### Data on density, lattice parameter a and band gap for crystals of space group Pmm2 that contain carbon

Calculations with GFN1-xTB in tblite 0.8.0 supplied the density, lattice parameter a and band gap shown here for 10 crystals of space group Pmm2 that contain carbon. The mean atomic mass needs no calculation beyond the formula itself.

```
crystal,mean atomic mass (u),density (g/cm³),a (Å),band gap (eV)
Si5GeC2,30,3.050,3.5726,0.320
Si5Ge2PbC4,45,4.891,3.4996,0.417
SiGe2C,46,4.357,3.4970,0.000
TaSi3Ge3C,62,6.617,3.2999,0.000
Si3PbC4,42,5.662,3.2516,1.787
TiSi3C4,23,3.079,3.2277,0.000
Si3SnC4,31,4.456,3.1841,1.737
Si3Ge2PbC2,58,5.094,3.1805,0.000
Si4GeC3,28,3.147,2.8563,0.000
SiC3,16,2.368,2.7155,0.859
```

Values of density range from 2.368 g/cm³ for SiC3 up to 6.617 g/cm³ for TaSi3Ge3C. Sorting by density shows a tendency: the higher the density, the higher the mean atomic mass, with some departures. For Si3PbC4 (density 5.662 g/cm³, mean atomic mass 42 u) and SiGe2C (density 4.357 g/cm³, mean atomic mass 46 u), the tendency fails: the higher density belongs to Si3PbC4, yet its mean atomic mass is lower. SiGe2C is the less dense of the two even though its atoms are heavier. They take up more room: 17.660 Å³ per atom against 12.445 Å³ for Si3PbC4. Density is mean atomic mass over volume per atom, so the larger volume outweighs the extra mass. Splitting the table, the 3 crystals that contain lead average 5.216 g/cm³ in density, while the others average 3.868 g/cm³.

Calculations like these say nothing about whether all the crystals can be made. Some of them exist only on paper.